**Computed values of net spin moment per atom and formation energy for crystals of space group P4/mmm**

The net spin moment per atom and formation energy of 11 crystals of space group P4/mmm were obtained from PBEsol calculations run in Quantum ESPRESSO, and the results are tabulated here. The column of mean atomic mass was derived from the formulas alone.

| crystal | mean atomic mass (u) | net moment per atom (μB) | formation energy (eV/atom) |
|---|---|---|---|
| Mn3NiAs | 60 | 2.158 | 0.799 |
| Mn3NiP | 51 | 1.847 | 0.367 |
| ZnFeCo2 | 60 | 1.282 | 0.008 |
| MnFeNi4Pd2 | 70 | 1.228 | −0.082 |
| Mn6ZnInC2 | 53 | 1.022 | −0.049 |
| Mn3NiN | 48 | 0.913 | −0.132 |
| Mn6GeSnC2 | 54 | 0.605 | −0.132 |
| NaLaMn2O6 | 37 | 0.600 | −2.242 |
| Sr4Fe3MoO12 | 40 | 0.523 | −2.284 |
| Ba2NbVO6 | 51 | 0.162 | −2.896 |
| NiPt6Ge | 163 | 0.000 | −0.130 |

The largest net spin moment per atom in the table, 2.158 μB, was found for Mn3NiAs. The smallest, 0.000 μB, was found for NiPt6Ge. Crystals with a higher formation energy mostly had a larger net spin moment per atom as well. One counterexample was NiPt6Ge, whose formation energy of −0.130 eV/atom was higher than that of NaLaMn2O6, at −2.242 eV/atom. Its net spin moment per atom, 0.000 μB, was nevertheless smaller than the 0.600 μB found for NaLaMn2O6. The formation energy of Mn3NiN, −0.132 eV/atom, was close to that of NiPt6Ge, −0.130 eV/atom. Their net spin moments per atom differed clearly, however: 0.913 μB against 0.000 μB.